## Calculated mean nearest-neighbour distance and formation energy for crystals that contain tungsten

For 10 crystals that contain tungsten I give here the mean nearest-neighbour distance and formation energy. The values come from my own calculations with PET-OMAD-S, run in UPET 0.3.1. The mean atomic mass in the table is not a result of the calculations. It follows directly from the formula.

| crystal | structure | mean nearest-neighbour distance (Å) | mean atomic mass (u) | formation energy (eV/atom) |
|---|---|---|---|---|
| Re3W | P-6m2 | 2.7251 | 186 | 0.12 |
| NbIr6W | P-6m2 | 2.7094 | 179 | -0.50 |
| W3Mo | P2_1/m | 2.7230 | 162 | 0.00 |
| RbW3 | Fm-3m | 2.8458 | 159 | 1.99 |
| Ta2WMo2 | Fmmm | 2.7219 | 148 | -0.04 |
| WMo2 | Cmcm | 2.7148 | 125 | 0.00 |
| TaNbWMoAs8 | Cm | 2.5632 | 96 | -0.39 |
| WS2 | rutile | 2.3555 | 83 | -0.50 |
| Ta3V2WC6 | P-6 | 2.0803 | 75 | -0.06 |
| Rb2WCl6 | Fm-3m | 2.6109 | 63 | -1.39 |

The formation energy ranges from -1.39 eV/atom for Rb2WCl6 to 1.99 eV/atom for RbW3. Where one crystal has a larger mean nearest-neighbour distance than another, its formation energy is usually higher too. Compare Rb2WCl6 and Ta3V2WC6. Although the mean nearest-neighbour distance of Rb2WCl6 (2.6109 Å) is larger than that of Ta3V2WC6 (2.0803 Å), the formation energy of Rb2WCl6 (-1.39 eV/atom) is lower than that of Ta3V2WC6 (-0.06 eV/atom).